We calculated the net spin moment per atom, band gap on the k-point mesh, volume per atom and formation energy of 10 crystals of space group Cmcm that contain oxygen. The calculations used PBE+U and were run in VASP. A gap below 0.1 eV counts as zero.

| crystal | net moment per atom (μB) | gap on the k-point mesh (eV) | volume per atom (Å³) | formation energy (eV/atom) |
|---|---|---|---|---|
| La3VPbO8 | 0.000 | 2.8 | 16.45 | -3.23 |
| BaLaCrO4 | 0.000 | 2.6 | 14.49 | -3.10 |
| Al4NiO7 | 0.167 | 3.5 | 11.51 | -3.01 |
| NaVSiO4 | 0.000 | 2.2 | 11.13 | -2.74 |
| Li2Ta2NiO7 | 0.000 | 2.5 | 11.36 | -2.69 |
| NaVZnO4 | 0.000 | 3.2 | 12.64 | -2.17 |
| Cr3Ga2InO9 | 0.600 | 0.0 | 11.25 | -2.05 |
| CrIn2O5 | 0.250 | 0.8 | 13.53 | -1.92 |
| NaMnSnO4 | 0.571 | 0.0 | 13.17 | -1.87 |
| Cs3FeNiO4 | 0.333 | 1.6 | 21.71 | -1.42 |

- The formation energy and the net spin moment per atom tend to rise together. A higher formation energy usually comes with a larger net spin moment per atom.
- NaVZnO4 and Al4NiO7 break the tendency. With -2.17 eV/atom, NaVZnO4 has a higher formation energy than Al4NiO7, which has -3.01 eV/atom. Yet the net spin moment per atom of NaVZnO4, 0.000 μB, is smaller than that of Al4NiO7, 0.167 μB.
- Of the crystals in the table, 3 contain vanadium. They average 0.000 μB in net spin moment per atom. The remaining crystals average 0.274 μB.